For 10 crystals of space group Fm-3m, the table lists volume per atom and effective electron mass. These are calculated values, obtained with optB88-vdW in SIESTA. Just to be clear, the mean atomic masses are not computed results but are simply derived from the formulae.

| crystal | mean atomic mass (u) | volume per atom (Å³) | electron mass (mₑ) |
|---|---|---|---|
| Ba2RuH6 | 42.42 | 14.345 | 1.09 |
| Mg2RuH6 | 17.30 | 8.130 | 0.74 |
| Sr2RuH6 | 31.37 | 12.143 | 0.73 |
| Ca2RuH6 | 20.81 | 10.309 | 0.71 |
| Ba2HfTiO6 | 59.70 | 13.854 | 0.65 |
| Ba2ZrTiO6 | 50.97 | 13.935 | 0.61 |
| Sr2ScNbO6 | 40.91 | 13.471 | 0.59 |
| Ba2TiSnO6 | 53.72 | 13.867 | 0.44 |
| Na2SnCl6 | 41.93 | 26.703 | 0.39 |
| Ba2ZrPbO6 | 66.91 | 15.747 | 0.35 |

The volume per atom is largest for Na2SnCl6, at 26.703 Å³, and smallest for Mg2RuH6, at 8.130 Å³. In most cases a larger volume per atom goes with a higher mean atomic mass, although there are exceptions. Na2SnCl6 has a larger volume per atom than Ba2HfTiO6 (26.703 Å³ against 13.854 Å³), but its mean atomic mass, 41.93 u, is lower than that of Ba2HfTiO6, 59.70 u. The same happens with Ba2RuH6 and Ba2TiSnO6. Ba2RuH6 has the larger volume per atom, at 14.345 Å³ compared with 13.867 Å³, and yet its mean atomic mass is lower, at 42.42 u compared with 53.72 u for Ba2TiSnO6. Replacing one element by the next one down its group raises the volume per atom at each step: Mg2RuH6 8.130 Å³, Ca2RuH6 10.309 Å³, Sr2RuH6 12.143 Å³, Ba2RuH6 14.345 Å³. Averaged over the 4 crystals that contain hydrogen, the volume per atom is 11.232 Å³. For the others it is 16.263 Å³. The calculations don't establish that all of these crystals can be made. Some are purely hypothetical.